Results for point defects in crystals that contain lithium: density of states near the Fermi level, maximum shift of a host atom and outward shift of the neighbours

Below are 11 point defects in crystals that contain lithium with their density of states near the Fermi level, maximum shift of a host atom and outward shift of the neighbours. All values were calculated with PBE in VASP 6.6.1.

| crystal | crystal structure | defect | DOS within 0.4 eV of the Fermi level (states/eV per atom) | max. shift of a host atom (Å) | mean outward shift of neighbours (Å) |
|---|---|---|---|---|---|
| LiPd2Sb | Heusler | Li vacancy, cell of 31 atoms | 0.453 | 0.01 | -0.01 |
| LiPdPt6 | P4/mmm | Li vacancy, cell of 31 atoms | 1.107 | 0.03 | -0.02 |
| LiAl2Rh | I4/mmm | Rh vacancy, +2% biaxial strain in the (001) plane, cell of 31 atoms | 0.367 | 0.05 | 0.04 |
| LiPt | CsCl type | Li vacancy, cell of 31 atoms | 0.437 | 0.07 | -0.07 |
| Li2Mg4NiPt | R-3m | Li vacancy, cell of 31 atoms | 0.417 | 0.14 | -0.11 |
| LiCu2P2 | I4/mmm | Cu-on-P antisite, cell of 25 atoms | 0.266 | 0.17 | 0.09 |
| Li5Sn2 | R-3m | Li vacancy (next to 5 Li and 3 Sn), cell of 27 atoms | 0.204 | 0.23 | -0.15 |
| LiMn2Se4 | spinel | Li-on-Mn antisite, cell of 28 atoms | 0.398 | 0.23 | 0.13 |
| Li3CoN2 | Ibam | Li vacancy (next to 1 Co, 5 Li and 4 N), cell of 23 atoms | 0.394 | 0.27 | -0.09 |
| Li2LuIn | Heusler | Lu vacancy, cell of 31 atoms | 0.337 | 0.39 | -0.39 |
| LiInMo3O8 | P3m1 | O vacancy (next to 1 Li), cell of 25 atoms | 0.067 | 0.45 | -0.03 |

On the whole, crystals with a larger maximum shift of a host atom have a lower density of states near the Fermi level, though not without exceptions. The trend breaks down for the Li vacancy in Li3CoN2 and the Cu-on-P antisite in LiCu2P2. Although the Li vacancy in Li3CoN2 has the larger maximum shift of a host atom of the two (0.27 Å and 0.17 Å), its density of states near the Fermi level is higher than that of the Cu-on-P antisite in LiCu2P2 (0.394 states/eV per atom and 0.266 states/eV per atom). The same happens with the Li vacancy in Li2Mg4NiPt and the Rh vacancy in LiAl2Rh. The Li vacancy in Li2Mg4NiPt has the larger maximum shift of a host atom, at 0.14 Å compared with 0.05 Å, and yet its density of states near the Fermi level is higher, at 0.417 states/eV per atom compared with 0.367 states/eV per atom for the Rh vacancy in LiAl2Rh. The Li vacancy in LiPdPt6 has the highest density of states near the Fermi level in the table, at 1.107 states/eV per atom, and the O vacancy in LiInMo3O8 the lowest, at 0.067 states/eV per atom.